Calculations with PBEsol in Quantum ESPRESSO 7.5 were made for 7 crystals of space group F-43m that contain iridium, and the lattice parameter a, maximum zone-centre phonon frequency without LO shift and minimum optical phonon frequency obtained from them are listed below.

| crystal | a (Å) | max. phonon at Γ, no LO shift (cm⁻¹) | min. optical phonon at Γ (cm⁻¹) |
|---|---|---|---|
| MgTiGaIr | 6.18 | 341.0 | 156.3 |
| MgZrAlIr | 6.39 | 336.7 | 150.5 |
| MgZrInIr | 6.55 | 295.2 | 129.8 |
| TiZnGaIr | 6.09 | 255.6 | 119.6 |
| SrTiGaIr | 6.54 | 215.3 | 119.2 |
| MgZrTlIr | 6.60 | 281.6 | 117.6 |
| BaTiGaIr | 6.72 | 177.7 | 89.5 |

As a tendency, the minimum optical phonon frequency decreased across the table as the lattice parameter a increased. An exception was found in MgZrAlIr and TiZnGaIr. Although the lattice parameter a was larger for MgZrAlIr (6.39 Å) than for TiZnGaIr (6.09 Å), the minimum optical phonon frequency of MgZrAlIr was higher: 150.5 cm⁻¹ against 119.6 cm⁻¹. The lattice parameter a ranged from 6.09 Å for TiZnGaIr to 6.72 Å for BaTiGaIr.